Table contents: ionisation energy and band gap of 11 single layers that contain selenium, from PBEsol calculations performed with GPAW. The calculations used structures relaxed at the PBE+D3(BJ) level.

```
crystal     ionisation energy (eV)  band gap (eV)
Al2SeS                        6.03           1.97
InSe                          5.82           1.61
PtSe2                         5.68           1.30
Sc2CdSe4                      5.55           1.24
Bi2TeSe2                      5.73           1.13
BiSbTeSe2                     5.61           0.85
Hf3Se2S4                      5.89           0.75
Hf2Se3S                       5.58           0.39
Zr2HfSe6                      5.53           0.35
LiHf2CuSe5                    4.59           0.31
Pt2Se3S                       4.79           0.18
```

The data show a general trend of ionisation energy rising with band gap. Compared with Hf3Se2S4, PtSe2 has a larger band gap (1.30 eV against 0.75 eV), while its ionisation energy is lower (5.68 eV against 5.89 eV).